## Calculated mean nearest-neighbour distance and energy above the bulk of single layers

For 10 single layers, the mean nearest-neighbour distance and energy above the bulk were calculated with r2SCAN+D3(BJ), using VASP, and the results are collected in the table.

```
crystal     mean nearest-neighbour distance (Å)  energy above the bulk (J/m²)
WAsBr                                     2.580                         0.623
NbSe2                                     2.601                         0.464
SbAsO4                                    1.745                         0.456
TiPtTeSe3                                 2.506                         0.437
ZnSn5O6                                   2.120                         0.424
ZrHf2TiSe8                                2.615                         0.353
Zn2PBr                                    2.354                         0.301
ZrSn2Se3S3                                2.599                         0.289
YCI                                       2.251                         0.252
Ga5InTe6                                  2.576                         0.244
```

No crystal here exceeds WAsBr in energy above the bulk, which reaches 0.623 J/m², and none falls below Ga5InTe6, which comes to 0.244 J/m². The mean nearest-neighbour distance and the energy above the bulk show no clear relation in this table. WAsBr and Ga5InTe6 have nearly the same mean nearest-neighbour distance, 2.580 Å and 2.576 Å, but clearly different energy above the bulk: 0.623 J/m² against 0.244 J/m².